We calculate density and mean nearest-neighbour distance for 20 crystals of space group C2/m with SevenNet-l3i5+D3(BJ), running SevenNet 0.13.0, and list the results below. The mean atomic mass follows from the formula of each crystal and is no output of the calculations.

| crystal | mean atomic mass (u) | density (g/cm³) | mean nearest-neighbour distance (Å) |
|---|---|---|---|
| Al2O3 | 20.4 | 3.58 | 1.79 |
| Si3GeO8 | 23.7 | 4.78 | 1.78 |
| LiNbO3 | 29.6 | 4.10 | 2.01 |
| AlInO3 | 38.0 | 5.27 | 1.85 |
| Sc3InN4 | 38.2 | 5.46 | 2.24 |
| K2BaSnO4 | 49.8 | 4.76 | 2.33 |
| TaNbO5 | 50.6 | 5.93 | 1.94 |
| Y4NbBi2SbO14 | 55.1 | 6.54 | 2.12 |
| HfZnO3 | 58.4 | 7.78 | 1.97 |
| YIn3N4 | 61.2 | 7.70 | 2.33 |
| LaTaSn2O6 | 65.3 | 6.97 | 2.10 |
| ZrHfS4 | 66.3 | 5.04 | 2.55 |
| Hf2TiS6 | 66.4 | 5.38 | 2.47 |
| Ba2LaTaO6 | 69.1 | 7.04 | 2.19 |
| Zr2Hf3S10 | 69.2 | 5.27 | 2.54 |
| Sb2Se5 | 91.2 | 5.08 | 2.67 |
| HfSeS | 96.5 | 6.94 | 2.58 |
| SbAsTe2S | 96.8 | 6.05 | 2.65 |
| GaTe | 98.7 | 5.68 | 2.55 |
| WMoTeSe3 | 107.4 | 8.52 | 2.56 |

We see a general tendency for a larger mean nearest-neighbour distance to go with a higher mean atomic mass. Compare K2BaSnO4 with LaTaSn2O6: the mean nearest-neighbour distance of K2BaSnO4 is larger (2.33 Å against 2.10 Å), and still its mean atomic mass is lower, at 49.8 u against 65.3 u. Sb2Se5 has the largest mean nearest-neighbour distance in the table, at 2.67 Å, and Si3GeO8 the smallest, at 1.78 Å. ZrHfS4 and WMoTeSe3 have nearly the same mean nearest-neighbour distance (2.55 Å and 2.56 Å), but their mean atomic mass differs clearly: 66.3 u against 107.4 u.